Calculations with r2SCAN in VASP give the density of states near the Fermi level, outward shift of the neighbours, maximum shift of a host atom and defect formation energy shown here. The set holds 7 zirconium vacancies.

```
crystal	crystal structure	defect	DOS within 0.4 eV of the Fermi level (states/eV per atom)	mean outward shift of neighbours (Å)	max. shift of a host atom (Å)	defect formation energy (eV)
Zr2TiN3	I4/mmm	Zr vacancy, cell of 29 atoms	0.28	0.1	0.2	2.701
Zr4HfTiSi4	P4/m	Zr vacancy, cell of 29 atoms	0.73	0.0	0.1	4.290
Zr4Co7Ge6	Im-3m	Zr vacancy, cell of 33 atoms	0.51	-0.1	0.2	3.595
Zr2Hf2C3N	R-3m	Zr vacancy, cell of 31 atoms	0.24	0.1	0.1	8.870
ZrFe2	cubic Laves	Zr vacancy, cell of 23 atoms	0.64	0.0	0.3	2.692
ZrC	rock salt	Zr vacancy, cell of 53 atoms	0.22	0.1	0.1	9.749
ZrHfSe4	R-3m	Zr vacancy, cell of 23 atoms	0.15	0.1	1.5	2.056
```

Look at maximum shift of a host atom and defect formation energy side by side. A larger maximum shift of a host atom usually comes with a lower defect formation energy. At the top of the range is the Zr vacancy in ZrC, with the highest defect formation energy: 9.749 eV. At the bottom is the Zr vacancy in ZrHfSe4, with 2.056 eV. All defects here are neutral. Energies refer to atoms exchanged with the pure elements.